This table collects calculated band gaps for 7 crystals that contain zinc, obtained with PBE+D3 in Quantum ESPRESSO. The crystal structures had been relaxed with PBEsol before these calculations. The mean atomic mass was not calculated with the method above. It follows from the chemical formula.

```
crystal             mean atomic mass (u)  band gap (eV)
Zn3Be2Se2S3 (R3m)                  46.83           2.11
Mg3Zn5SeS7 (P3m1)                  43.95           1.80
InGaZnO4 (R3m)                     44.85           1.28
ZnSb2O6 (P4_2/mnm)                 44.99           0.89
ZnCdTe2 (R3m)                     108.25           0.80
ZnCd3Se3S (Cm)                     83.95           0.67
Zn3Al2Ge3N8 (Cmm2)                 36.25           0.00
```

Among these crystals, the band gap is largest for Zn3Be2Se2S3 (2.11 eV) and smallest for Zn3Al2Ge3N8 (0.00 eV). In this table, the mean atomic mass and the band gap show no clear relation. The 3 crystals that contain sulfur have a mean band gap of 1.53 eV, while the others have one of 0.74 eV.